Point defects in crystals that contain selenium: outward shift of the neighbours and maximum shift of a host atom

Calculated values of outward shift of the neighbours and maximum shift of a host atom are reported here for 12 point defects in crystals that contain selenium. All calculations used PBE+D3(BJ) as implemented in VASP 6.6.1.

```
crystal      crystal structure                                                                defect  mean outward shift of neighbours (Å)  max. shift of a host atom (Å)
HfSeS                     P3m1                                    Se-on-S antisite, cell of 27 atoms                                 0.024                            0.0
TaMoSe2S2                  R3m                                   Ta-on-Mo antisite, cell of 24 atoms                                 0.025                            0.0
Pt3SeS5                   P3m1                                    S-on-Se antisite, cell of 36 atoms                                -0.033                            0.1
Ta2WMoSe8                 Pmm2                            Ta vacancy (site 2 of 2), cell of 23 atoms                                 0.003                            0.1
BiSb3Te4Se2                R3m                     Sb-on-Se antisite (6-fold site), cell of 30 atoms                                 0.036                            0.1
NbWTe2Se2                 P3m1                                    W-on-Nb antisite, cell of 24 atoms                                -0.044                            0.1
MoSeS                     P3m1                            Mo vacancy (site 1 of 4), cell of 35 atoms                                 0.008                            0.2
Bi2Te2Se                   R3m                  Bi vacancy (next to 3 Se and 3 Te), cell of 34 atoms                                 0.065                            0.2
Hf2TiSe6                 P-3m1                            Se vacancy (site 2 of 3), cell of 35 atoms                                 0.255                            0.3
PtSe2                CdI2 type  Pt vacancy, −2% biaxial strain in the (0001) plane, cell of 26 atoms                                 0.059                            0.4
TiWSeS3                   P3m1                                          Ti vacancy, cell of 23 atoms                                -0.002                            1.0
TiSnSe4                  P-3m1                                          Sn vacancy, cell of 23 atoms                                -0.235                            1.3
```

The largest outward shift of the neighbours in the table belongs to the Se vacancy in Hf2TiSe6 (0.255 Å), the smallest to the Sn vacancy in TiSnSe4 (-0.235 Å). Within this set, maximum shift of a host atom does not follow outward shift of the neighbours in any clear way.